The density of states near the Fermi level and volume per atom of crystals that contain palladium

The table lists the density of states near the Fermi level and volume per atom of 7 crystals that contain palladium. The values were calculated with PBE in the unnamed plane-wave code.

```
crystal       structure  DOS within 0.2 eV of the Fermi level (states/eV per atom)  volume per atom (Å³)
MgPd3        Cu3Au type                                                      1.003                  15.6
Sc2Pd3Ru3C2       P-4m2                                                      0.549                  14.0
Pd8PI               P-4                                                      0.481                  16.6
Pd2B             I4/mcm                                                      0.398                  12.0
TiTaPd2Si4           Pm                                                      0.349                  15.3
Au7Pd             Fm-3m                                                      0.299                  17.6
NiPdPt2Si4           Pm                                                      0.298                  14.5
```

Knowing the density of states near the Fermi level of a crystal in this table says little about its volume per atom. The lowest density of states near the Fermi level is found for NiPdPt2Si4, with 0.298 states/eV per atom. The highest is found for MgPd3, with 1.003 states/eV per atom.